Outward shift of the neighbours, defect formation energy and maximum shift of a host atom computed for point defects in crystals that contain phosphorus

The table below lists the outward shift of the neighbours, defect formation energy and maximum shift of a host atom of 11 point defects in crystals that contain phosphorus, all calculated with PET-OMat-S+D3(BJ) in UPET 0.3.1.

```
crystal      crystal structure                                                                               defect  mean outward shift of neighbours (Å)  defect formation energy (eV)  max. shift of a host atom (Å)
CuP2                    P2_1/c                                            P vacancy (4-fold site), cell of 23 atoms                                -0.082                         2.296                           0.41
Al2InAsP2                 P3m1                                                  In-on-As antisite, cell of 54 atoms                                 0.160                         3.181                           0.18
Al5AsP4                    R3m                                            P vacancy (site 1 of 4), cell of 29 atoms                                -0.180                         4.040                           0.25
In2AsP                    P3m1                            P-on-In antisite (next to 1 As and 3 P), cell of 36 atoms                                -0.155                         2.123                           0.21
AlInSbP                    R3m                                                          P vacancy, cell of 27 atoms                                -0.279                         2.536                           0.54
AlGa2In2P5                 R3m                                    Al-on-P antisite (next to 4 In), cell of 30 atoms                                 0.079                         2.559                           0.24
Al2In2AsP3                  Cm  In vacancy (site 2 of 2), +0.5% biaxial strain in the (001) plane, cell of 47 atoms                                -0.359                         4.047                           0.56
Ga2In3As2P3                R3m                                 As vacancy (next to 1 Ga and 3 In), cell of 29 atoms                                -0.298                         1.626                           0.43
Al6As5P                     Cm                                           Al vacancy (site 3 of 4), cell of 35 atoms                                -0.227                         4.403                           0.41
AlGaInP3                    Cm                                                         Al vacancy, cell of 35 atoms                                -0.271                         4.750                           0.41
Al4Ga2As3P3                 Pm                                           Al vacancy (site 2 of 4), cell of 23 atoms                                -0.167                         3.957                           0.37
```

The outward shift of the neighbours tends to run against the maximum shift of a host atom, being smaller for most crystals whose maximum shift of a host atom is larger. A counterexample is the P vacancy in CuP2, whose maximum shift of a host atom (0.41 Å) is larger than that of the P vacancy in Al5AsP4 (0.25 Å) but whose outward shift of the neighbours (-0.082 Å) is larger than the value for the P vacancy in Al5AsP4 (-0.180 Å). Of all the crystals listed, the In vacancy in Al2In2AsP3 has the largest maximum shift of a host atom (0.56 Å) and the In-on-As antisite in Al2InAsP2 the smallest (0.18 Å).

The defect energies refer to neutral defects, with atoms exchanged with the pure elements.